This table gives calculated formation energy and elastic constant C13 for 10 crystals that contain aluminium. The calculations used PET-MAD-S 1.6 and were run in UPET.

```
crystal	formation energy (eV/atom)	C13 (GPa)
LiY6Al (P-6m2)	-0.020	19.8
Al2Ga4In6As9N3 (P3m1)	-0.203	40.5
Al3In3Sb5P (P3m1)	-0.230	29.1
AlIn4Sb3P2 (R3m)	-0.248	30.8
AlGa5As6 (R3)	-0.459	27.6
Al2Ga3InP3N3 (P31m)	-0.545	63.9
Al3In2AsP4 (R3m)	-0.551	36.7
AlGaBN3 (P3m1)	-0.896	108.6
Al2PtRu (P4/mmm)	-1.004	133.7
Sc4AlGa3N8 (P-4)	-1.348	138.7
```

At 138.7 GPa, Sc4AlGa3N8 has the highest elastic constant C13 in the table, and LiY6Al, at 19.8 GPa, has the lowest. Across the table, the formation energy is usually lower where the elastic constant C13 is higher. Compared with AlGa5As6, Al2Ga4In6As9N3 has a higher elastic constant C13 (40.5 GPa versus 27.6 GPa) but a higher formation energy (-0.203 eV/atom versus -0.459 eV/atom), contrary to the general pattern.

It remains open, from calculations like these, whether each crystal can be made. Some of them exist only on paper.